## Table of net spin moment per atom, Fermi velocity and c-axis Drude plasma energy for crystals that contain cobalt

Using VASP with PBEsol, we computed the net spin moment per atom, Fermi velocity and c-axis Drude plasma energy of 11 crystals that contain cobalt. The results are listed in the table.

\begin{tabular}{lrrrr}
\hline
crystal & structure & net moment per atom (μB) & mean Fermi velocity (×10⁵ m/s) & c-axis Drude plasma energy (eV) \\
\hline
HfFeCoNi & P4mm & 0.89 & 2.2 & 3.7 \\
MnCo3 & P4/mmm & 2.03 & 2.0 & 4.0 \\
AlCoNiRu & I-4m2 & 0.59 & 2.3 & 4.1 \\
CoCuPt2 & I-4m2 & 0.58 & 2.6 & 4.1 \\
Co2NiRh & P3m1 & 1.15 & 2.8 & 4.5 \\
FeCoPt & P3m1 & 1.54 & 2.7 & 5.1 \\
Co2NiAg & R3m & 0.97 & 3.2 & 5.4 \\
CoAg & P3m1 & 0.83 & 4.7 & 5.5 \\
FeCoNi2 & I-4m2 & 1.35 & 2.6 & 5.8 \\
CoNiCu & P3m1 & 0.70 & 3.0 & 6.1 \\
FeCo2Ni & I4/mmm & 1.59 & 3.1 & 6.5 \\
\hline
\end{tabular}

I found that a higher Fermi velocity usually went together with a higher c-axis Drude plasma energy. An exception to this was Co2NiRh: its Fermi velocity (2.8 ×10⁵ m/s) was higher than that of FeCoNi2 (2.6 ×10⁵ m/s), but its c-axis Drude plasma energy (4.5 eV) was lower than that of FeCoNi2 (5.8 eV). Another exception was Co2NiAg compared with CoNiCu. With 3.2 ×10⁵ m/s, Co2NiAg had the higher Fermi velocity (against 3.0 ×10⁵ m/s for CoNiCu), yet we obtained a lower c-axis Drude plasma energy for Co2NiAg, 5.4 eV against 6.1 eV. The highest Fermi velocity in the table was found for CoAg, at 4.7 ×10⁵ m/s, while the lowest Fermi velocity was that of MnCo3, at 2.0 ×10⁵ m/s.